The band gap and volume per atom given here for 10 crystals of space group I-4m2 that contain sulfur are results of PBE calculations run in VASP 6.6.1.

| crystal | band gap (eV) | volume per atom (Å³) |
|---|---|---|
| Mg2ZnS3 | 2.8 | 22.08 |
| Be3Se2S | 2.7 | 16.39 |
| Mg2Zn3S5 | 2.4 | 21.32 |
| Mg2CdS3 | 2.4 | 24.02 |
| MgCd2S3 | 1.7 | 25.15 |
| Zn2CdS3 | 1.5 | 21.99 |
| Cd3SeS2 | 0.8 | 27.44 |
| Cd3Se2S | 0.6 | 28.59 |
| Zr3S2 | 0.0 | 21.79 |
| BeCdS4 | 0.0 | 19.25 |

Crystals that contain magnesium, 4 in number, have a mean band gap of 2.3 eV, while the rest average 0.9 eV. Within this table, the volume per atom cannot be read from the band gap.

The band gaps from PBE usually fall below the measured band gaps.